**Scandium vacancies in crystals that contain nitrogen: maximum shift of a host atom and defect formation energy**

Listed are 12 scandium vacancies in crystals that contain nitrogen with their maximum shift of a host atom and defect formation energy, as calculated with SevenNet-l3i5 in SevenNet.

```
crystal    crystal structure                                      defect  max. shift of a host atom (Å)  defect formation energy (eV)
Sc3ZrN4                Pm-3m                Sc vacancy, cell of 31 atoms                           0.13                           5.2
Sc6AlInN8               Pmmm  Sc vacancy (site 1 of 3), cell of 31 atoms                           0.20                           6.9
Sc3InN4                 C2/m  Sc vacancy (site 1 of 4), cell of 31 atoms                           0.19                           6.9
Sc2AlInN4                 Cm  Sc vacancy (site 2 of 2), cell of 31 atoms                           0.16                           7.1
YSc2AlN4                C2/m                Sc vacancy, cell of 31 atoms                           0.31                           7.2
Sc3Al2N5                C2/m  Sc vacancy (site 1 of 2), cell of 29 atoms                           0.27                           7.5
Sc5InN6                P-3m1  Sc vacancy (site 1 of 3), cell of 35 atoms                           0.17                           7.6
Sc5GaN6                P-3m1  Sc vacancy (site 3 of 3), cell of 47 atoms                           0.13                           7.6
YScInN3                 P3m1                Sc vacancy, cell of 23 atoms                           0.15                           7.9
YSc4N5                  C2/m  Sc vacancy (site 2 of 2), cell of 29 atoms                           0.24                           7.9
Sc7AlN8                 C2/m  Sc vacancy (site 1 of 4), cell of 31 atoms                           0.18                           8.1
YSc2N3                  C2/m  Sc vacancy (site 1 of 3), cell of 23 atoms                           0.15                           9.1
```

The table shows no clear relation between maximum shift of a host atom and defect formation energy. The mean defect formation energy is 8.0 eV for the 4 crystals that contain yttrium and 7.1 eV for the remainder. Of the crystals listed, the Sc vacancy in YSc2N3 has the highest defect formation energy (9.1 eV) and the Sc vacancy in Sc3ZrN4 the lowest defect formation energy (5.2 eV). Each defect is neutral, and its energy assumes that atoms are exchanged with the pure elements.